A table of minimum direct gap, effective electron mass and volume per atom for crystals of space group C2

We calculated the minimum direct gap, effective electron mass and volume per atom of 10 crystals of space group C2 with r2SCAN in VASP and list the results below. The mean atomic mass is not a calculated result but follows directly from the chemical formula.

```
crystal       minimum direct gap (eV)  electron mass (mₑ)  mean atomic mass (u)  volume per atom (Å³)
Cd4Hg2Te4SeS                     0.45               0.050                 122.7                32.570
In7As2P5                         0.75               0.054                  79.2                26.495
MgGe2SnO7                        3.44               0.320                  36.4                12.219
Al2GaIn5Te8                      1.01               0.348                 107.4                32.206
Zn4SiSn3P8                       1.56               0.373                  55.8                21.616
Cs2AlGaS4                        3.81               0.394                  61.3                31.363
Si4Se7S                          2.95               0.511                  58.1                25.920
Hf3Si3N8                         2.25               0.687                  52.3                11.596
Zr3Si3N8                         1.96               0.716                  33.6                11.894
Cu5Au3O4                         0.50               1.140                  81.1                14.581
```

Crystals with a larger volume per atom tend to have a higher mean atomic mass as well. Compared with Cu5Au3O4, Cs2AlGaS4 has a larger volume per atom (31.363 Å³ against 14.581 Å³) but a lower mean atomic mass (61.3 u against 81.1 u), contrary to the trend. The smallest volume per atom, 11.596 Å³, belongs to Hf3Si3N8, and the largest, 32.570 Å³, to Cd4Hg2Te4SeS.